The table lists the effective electron mass and density of 11 crystals that contain oxygen. All values were calculated with r2SCAN in VASP.

```
crystal     structure  electron mass (mₑ)  density (g/cm³)
BaSrHfSnO6     P4/mmm               0.388              7.3
Si2GePbO8          C2               0.817              4.3
In2O3             R-3               0.205              6.8
Sc2CdO4           I-4               0.597              3.7
YAl2BiO6        P-3m1               0.458              6.1
CaAl2SnO6         R32               0.347              5.1
Pb2OF2           Cmmm               0.235              8.7
BaZrGa2O6      P4/mmm               0.681              6.8
CsHgAs3O6          R3               1.018              4.9
LaScAl2O6       Fm-3m               0.789              5.4
SrCa2P2O8        R-3m               1.493              3.9
```

When the crystals are compared, a higher density is usually matched by a smaller effective electron mass. Against this tendency, the effective electron mass of BaZrGa2O6 (0.681 mₑ) is larger than that of CaAl2SnO6 (0.347 mₑ), although BaZrGa2O6 has a higher density (6.8 g/cm³ against 5.1 g/cm³). The density ranges from 3.7 g/cm³ for Sc2CdO4 to 8.7 g/cm³ for Pb2OF2.